The table below lists the band gap, surface energy, ionisation energy and electron affinity of 13 films that contain nitrogen. All values were calculated with HSE06 in the unnamed code.

```
crystal         crystal structure    film  band gap (eV)  surface energy (J/m²)  ionisation energy (eV)  electron affinity (eV)
Ba3ZnN2O(110)              P4/mmm  11.5 Å          1.340                   0.33                   2.744                    1.40
Sr2NF(001)                  Fd-3m   5.3 Å          1.359                   0.47                   2.745                    1.39
Mg3N2(10-10)             P6_3/mmc  12.0 Å          1.260                   1.39                   3.909                    2.65
MgZn2N2(10-11)              P-3m1  10.2 Å          1.216                   1.01                   4.197                    2.98
Ca2PN3(001)                  Cmce   5.6 Å          3.142                   1.20                   4.648                    1.51
ZrZnN2(11-20)                P3m1   4.9 Å          2.748                   1.64                   4.655                    1.91
Mg2SbN3(100)               Cmc2_1   5.1 Å          2.429                   1.36                   5.321                    2.89
CdCN2(11-20)                 R-3m   8.8 Å          3.341                   0.46                   5.605                    2.26
MgCN2(11-20)             P6_3/mmc   4.9 Å          3.911                   0.78                   5.707                    1.80
TaZn2N3(100)               Cmc2_1   4.9 Å          3.168                   1.05                   5.981                    2.81
CdSiN2(010)                Pna2_1   6.7 Å          2.588                   1.80                   6.204                    3.62
SrN6(010)                    Fddd  14.4 Å          4.721                   0.31                   6.348                    1.63
HC2N3(110)                 Cmc2_1   7.7 Å          4.467                   0.36                   7.425                    2.96
```

The ionisation energy runs from 2.744 eV for Ba3ZnN2O(110) up to 7.425 eV for HC2N3(110). Crystals with a larger band gap mostly have a higher ionisation energy as well. CdCN2(11-20) and CdSiN2(010) go against this. With 3.341 eV, CdCN2(11-20) has the larger band gap (for CdSiN2(010) it is 2.588 eV), but the ionisation energy of CdCN2(11-20), 5.605 eV, is lower than that of CdSiN2(010), 6.204 eV. On average, the ionisation energy is 6.246 eV for the 3 crystals that contain carbon and 4.675 eV for the remaining ones.